### Transverse speed of sound, band gap and elastic constant C44 of crystals of three elements

Calculated with PBE in the unnamed plane-wave code: transverse speed of sound, band gap and elastic constant C44 for 9 crystals of three elements.

\begin{tabular}{lrrr}
\hline
crystal & transverse speed of sound (km/s) & band gap (eV) & C44 (GPa) \\
\hline
ZrZnF6 (Fm-3m) & 3.0 & 6.41 & 16.5 \\
Sc3GaO6 (R-3) & 4.2 & 4.23 & 63.7 \\
InAlN2 (P4/nmm) & 3.9 & 1.43 & 95.1 \\
Ga2HgTe4 (I-4) & 1.6 & 0.67 & 21.2 \\
Zr3NbB8 (P6/mmm) & 6.0 & 0.00 & 247.4 \\
TiBeCo2 (Heusler) & 4.0 & 0.00 & 109.3 \\
Sc3BN4 (I4/mmm) & 5.4 & 0.00 & 115.1 \\
HfNbC2 (P4/mmm) & 4.4 & 0.00 & 175.8 \\
Al2FeCo (Heusler) & 4.5 & 0.00 & 141.7 \\
\hline
\end{tabular}

A higher elastic constant C44 generally goes with a higher transverse speed of sound here, though not in every case. Compare HfNbC2 and Sc3BN4. HfNbC2 has a higher elastic constant C44 (175.8 GPa vs 115.1 GPa), but its transverse speed of sound is lower: 4.4 km/s vs 5.4 km/s. The elastic constant C44 of Zr3NbB8, 247.4 GPa, is the highest in the table. That of ZrZnF6, 16.5 GPa, is the lowest.